Calculated mean nearest-neighbour distance, density and formation energy are given for 10 crystals of space group P3m1 that contain tin. The calculations were done with PET-OMAD-S in UPET. The mean atomic mass is not a result of the calculations. It follows from the formula.

| crystal | mean nearest-neighbour distance (Å) | density (g/cm³) | mean atomic mass (u) | formation energy (eV/atom) |
|---|---|---|---|---|
| Lu2Au2GeSn | 2.770 | 12.4 | 155.9 | -0.77 |
| SnC | 2.179 | 6.8 | 65.4 | 0.75 |
| SiSn3 | 2.660 | 5.2 | 96.1 | 0.11 |
| Sn2PbSe2S | 2.936 | 6.7 | 105.8 | -0.48 |
| Si4Sn5Pb7 | 2.731 | 6.7 | 134.8 | 0.31 |
| Si4GeSn | 2.401 | 3.7 | 50.6 | 0.09 |
| Mg3Sn3SeS5 | 2.711 | 4.4 | 55.7 | -0.91 |
| BeSnPbSe3 | 2.607 | 6.5 | 95.3 | -0.37 |
| TaSi3SnC3 | 2.001 | 6.4 | 52.5 | 0.35 |
| Cu2AgSn | 2.590 | 9.0 | 88.4 | 0.23 |

The mean nearest-neighbour distance ranges from 2.001 Å for TaSi3SnC3 to 2.936 Å for Sn2PbSe2S. The mean atomic mass and the mean nearest-neighbour distance tend to rise together. A higher mean atomic mass is mostly found with a larger mean nearest-neighbour distance. One exception is BeSnPbSe3 compared with Mg3Sn3SeS5: BeSnPbSe3 has the higher mean atomic mass of the two (95.3 u against 55.7 u), yet its mean nearest-neighbour distance is smaller (2.607 Å against 2.711 Å).